Results for films with (10-10) faces: electron affinity and ionisation energy

The table lists the electron affinity and ionisation energy of 6 films with (10-10) faces, calculated with RPBE in GPAW 26.7.0. The crystal structures had been relaxed beforehand with PBEsol.

\begin{tabular}{lrrrr}
\hline
crystal & crystal structure & film & electron affinity (eV) & ionisation energy (eV) \\
\hline
InAs(10-10) & wurtzite & 3.7 Å & 3.2 & 4.8 \\
CdSe(10-10) & – & 15 Å, Se at the surface & 4.4 & 5.6 \\
Cd4Se3S(10-10) & – & 15 Å, S at the surface & 4.4 & 5.7 \\
GaN(10-10) & wurtzite & 8.3 Å & 3.8 & 5.5 \\
SiC(10-10) & wurtzite & 10.7 Å, H-capped & 2.1 & 4.9 \\
Cd4TeSe3(10-10) & – & 15 Å, Te at the surface & 4.2 & 5.0 \\
\hline
\end{tabular}

The electron affinity follows the ionisation energy in most cases: a higher ionisation energy, a larger electron affinity. GaN(10-10) and Cd4TeSe3(10-10) do not follow this: GaN(10-10) has the higher ionisation energy (5.5 eV against 5.0 eV), but its electron affinity is smaller (3.8 eV against 4.2 eV). Cd4Se3S(10-10) marks the upper end of the ionisation energy range with 5.7 eV, and InAs(10-10) the lower end with 4.8 eV. Of the entries, 3 contain selenium. Their mean ionisation energy is 5.4 eV, compared with 5.1 eV for the remainder.